# Single layers: band gap, ionisation energy and electron affinity

Scope: 9 single layers. Quantities: band gap, ionisation energy and electron affinity. All were calculated with HSE06@PBE in GPAW. Before these calculations, the structures were relaxed with PBEsol.

| crystal | band gap (eV) | ionisation energy (eV) | electron affinity (eV) |
|---|---|---|---|
| Bi6Te6SeS2 | 1.475 | 5.749 | 4.274 |
| Bi2Te2S | 1.527 | 5.777 | 4.250 |
| HfSn2S6 | 2.002 | 7.434 | 5.432 |
| WMo3Se8 | 2.021 | 5.350 | 3.329 |
| CdBiS2Cl | 2.149 | 6.519 | 4.370 |
| Sb2BrClO2 | 2.775 | 7.234 | 4.460 |
| Mg2Cd2I5Cl3 | 3.053 | 6.645 | 3.592 |
| NaAgBi2Cl8 | 3.122 | 7.418 | 4.296 |
| PbSO4 | 5.341 | 8.205 | 2.864 |

- The ionisation energy ranges from 5.350 eV for WMo3Se8 to 8.205 eV for PbSO4.
- In most cases, a larger band gap goes with a higher ionisation energy.
- Mg2Cd2I5Cl3 and HfSn2S6 do not fit. With 3.053 eV against 2.002 eV, Mg2Cd2I5Cl3 has the larger band gap. Its ionisation energy, 6.645 eV, is nonetheless lower than that of HfSn2S6, 7.434 eV.